The table lists density and longitudinal speed of sound for 12 crystals with the rock-salt structure that contain nitrogen. All values were calculated with LDA in SIESTA 5.4.2.

| crystal | density (g/cm³) | longitudinal speed of sound (km/s) |
|---|---|---|
| TaN | 15.752 | 5.88 |
| HfN | 14.372 | 6.11 |
| InN | 8.631 | 6.22 |
| YN | 6.072 | 7.75 |
| NbN | 8.532 | 7.98 |
| GaN | 7.477 | 8.10 |
| ZrN | 7.510 | 8.21 |
| CrN | 6.830 | 8.33 |
| VN | 6.460 | 9.68 |
| ScN | 4.495 | 10.22 |
| TiN | 5.610 | 10.45 |
| AlN | 4.204 | 11.99 |

The table shows a tendency. As the density grows, the longitudinal speed of sound mostly falls. One exception is ZrN. Its density of 7.510 g/cm³ exceeds the 6.072 g/cm³ of YN. Its longitudinal speed of sound, 8.21 km/s, is nevertheless higher than the 7.75 km/s of YN. At 11.99 km/s, AlN has the highest longitudinal speed of sound in the table. At the other end stands TaN, with 5.88 km/s.